Lattice parameter a and density for crystals of space group I-42d

The table gives lattice parameter a and density for 9 crystals of space group I-42d, calculated with Stillinger-Weber in LAMMPS.

| crystal | a (Å) | density (g/cm³) |
|---|---|---|
| HgZnTe2 | 6.2852 | 7.0 |
| ZnCdTe2 | 6.2831 | 5.8 |
| Cd2TeSe | 6.2747 | 5.8 |
| Cd2TeS | 6.1824 | 5.5 |
| Cd2SeS | 5.9460 | 5.3 |
| Zn2TeSe | 5.9091 | 5.5 |
| ZnCdSe2 | 5.8481 | 5.5 |
| CdZnS2 | 5.5920 | 4.5 |
| Zn2SeS | 5.5688 | 4.7 |

At the top of the range in lattice parameter a stands HgZnTe2, with 6.2852 Å. At the bottom stands Zn2SeS, with 5.5688 Å. The density and the lattice parameter a broadly rise together in this table. ZnCdSe2 and Cd2SeS are an exception. The density of ZnCdSe2, 5.5 g/cm³, exceeds that of Cd2SeS, 5.3 g/cm³, yet the lattice parameter a of ZnCdSe2 is smaller: 5.8481 Å against 5.9460 Å. Among the crystals, the 5 that contain tellurium average 6.1869 Å in lattice parameter a. The others average 5.7387 Å.